The table lists the formation energy and maximum atomic spin moment of 11 crystals of space group Cmce, which we calculate with PBE in VASP.

```
crystal    formation energy (eV/atom)  max. spin moment of an atom (μB)
Ta2Ni3P4                        -0.41                              0.00
Ba3CrAs3                        -0.86                              2.90
La2Mn2Ni                         0.08                              2.89
Fe2SiSn2                         0.09                              1.96
K2CdCoP2                        -0.20                              1.53
BaV4P4                           0.01                              1.77
K2InNiP2                        -0.26                              0.00
CoSn2Pb                          0.11                              0.00
K2Fe2Co                          0.81                              2.76
BaSr2VAs3                       -0.90                              1.75
Sr3VBi2Sb                       -0.61                              2.01
```

The mean maximum atomic spin moment comes to 0.82 μB for the 4 crystals that contain phosphorus and to 2.04 μB for the others. The maximum atomic spin moment does not follow the formation energy in any clear way in this set.